## Table of density of states near the Fermi level and Fermi velocity for crystals that contain boron

Below are density of states near the Fermi level and Fermi velocity of 7 crystals that contain boron. All values were calculated with WC in FLEUR MaX-R8.1. Structures were relaxed beforehand with PBEsol.

```
crystal  structure  DOS within 0.2 eV of the Fermi level (states/eV per atom)  mean Fermi velocity (×10⁵ m/s)
GaBSbP        Pmm2                                                      0.306                             8.0
MnB           Cmcm                                                      0.663                             2.6
NiB      NiAs type                                                      0.549                             3.9
W2SiB        P-6m2                                                      0.586                             3.8
B2SbN        P-4m2                                                      0.353                             6.4
WB            Cmcm                                                      0.396                             6.7
MnB2        P6/mmm                                                      0.308                             5.0
```

GaBSbP has the highest Fermi velocity at 8.0 ×10⁵ m/s. MnB has the lowest Fermi velocity at 2.6 ×10⁵ m/s. A higher density of states near the Fermi level generally goes with a lower Fermi velocity here, though not in every case. One exception: the density of states near the Fermi level of WB is higher than that of MnB2, 0.396 states/eV per atom against 0.308 states/eV per atom, yet its Fermi velocity, 6.7 ×10⁵ m/s, is higher than 5.0 ×10⁵ m/s.